## Transverse speed of sound and minimum optical phonon frequency of crystals of four elements

For 11 crystals of four elements I computed the transverse speed of sound and minimum optical phonon frequency using PBEsol as implemented in Quantum ESPRESSO. The values are collected below.

```
crystal,structure,transverse speed of sound (km/s),min. optical phonon at Γ (cm⁻¹)
Ba2MgWO6,Fm-3m,3.337,118.60
AlGaBiP,Pmm2,2.325,54.10
AlGa2As2N,I-4m2,3.044,71.08
AlGa2PN2,I-4m2,4.087,116.09
SrCa2SbN,P4/mmm,3.377,72.25
BaTaSbO6,P312,2.476,86.61
SrGaSnH,P3m1,2.502,107.00
SrTaNO2,P4mm,3.370,104.24
ScAl2GaN4,P4mm,5.883,149.62
Al3CoNiRu,P4mm,4.016,140.28
ScGa2InO6,P-3m1,3.717,95.31
```

The highest minimum optical phonon frequency here belongs to ScAl2GaN4, at 149.62 cm⁻¹. At the other end is AlGaBiP, with 54.10 cm⁻¹. There is a tendency for the transverse speed of sound to be higher in crystals whose minimum optical phonon frequency is higher, but it does not hold for every pair. SrGaSnH does not fit this: its minimum optical phonon frequency is higher than that of SrCa2SbN (107.00 cm⁻¹ against 72.25 cm⁻¹), yet its transverse speed of sound is lower (2.502 km/s against 3.377 km/s).